The table lists the surface energy and mean nearest-neighbour distance of 11 films with (111) faces, all calculated with SevenNet-l3i5 in SevenNet.

```json
[
  {"crystal": "FeNi3(111)", "crystal structure": "Cu3Au type", "film": "6.0 Å", "surface energy (J/m²)": 2.118, "mean nearest-neighbour distance (Å)": 2.47},
  {"crystal": "Co(111)", "crystal structure": "fcc", "film": "12.0 Å", "surface energy (J/m²)": 1.877, "mean nearest-neighbour distance (Å)": 2.47},
  {"crystal": "NbCo3(111)", "crystal structure": "Cu3Au type", "film": "8.3 Å", "surface energy (J/m²)": 1.757, "mean nearest-neighbour distance (Å)": 2.53},
  {"crystal": "Fe3Pt(111)", "crystal structure": "Cu3Au type", "film": "10.6 Å", "surface energy (J/m²)": 1.596, "mean nearest-neighbour distance (Å)": 2.54},
  {"crystal": "Cu3Pd(111)", "crystal structure": "Cu3Au type", "film": "4.3 Å", "surface energy (J/m²)": 1.253, "mean nearest-neighbour distance (Å)": 2.59},
  {"crystal": "Al3Rh(111)", "crystal structure": "Cu3Au type", "film": "8.9 Å", "surface energy (J/m²)": 0.621, "mean nearest-neighbour distance (Å)": 2.61},
  {"crystal": "W(111)", "crystal structure": "bcc", "film": "4.6 Å", "surface energy (J/m²)": 6.071, "mean nearest-neighbour distance (Å)": 2.67},
  {"crystal": "CdPt3(111)", "crystal structure": "Cu3Au type", "film": "6.9 Å", "surface energy (J/m²)": 1.254, "mean nearest-neighbour distance (Å)": 2.77},
  {"crystal": "In2Pt(111)", "crystal structure": "antifluorite", "film": "11.2 Å", "surface energy (J/m²)": 0.577, "mean nearest-neighbour distance (Å)": 2.78},
  {"crystal": "Au(111)", "crystal structure": "fcc", "film": "11.8 Å", "surface energy (J/m²)": 0.729, "mean nearest-neighbour distance (Å)": 2.95},
  {"crystal": "LaSn3(111)", "crystal structure": "Cu3Au type", "film": "10.9 Å", "surface energy (J/m²)": 0.318, "mean nearest-neighbour distance (Å)": 3.20}
]
```

As the mean nearest-neighbour distance grows, the surface energy tends to fall, though not in every case. An exception appears between W(111) (mean nearest-neighbour distance 2.67 Å, surface energy 6.071 J/m²) and NbCo3(111) (mean nearest-neighbour distance 2.53 Å, surface energy 1.757 J/m²). The mean nearest-neighbour distance is larger for W(111), but its surface energy is higher. CdPt3(111) and Al3Rh(111) do not follow the tendency either. CdPt3(111) reaches the larger mean nearest-neighbour distance of the two (2.77 Å against 2.61 Å), yet its surface energy (1.254 J/m²) is higher than that of Al3Rh(111) (0.621 J/m²).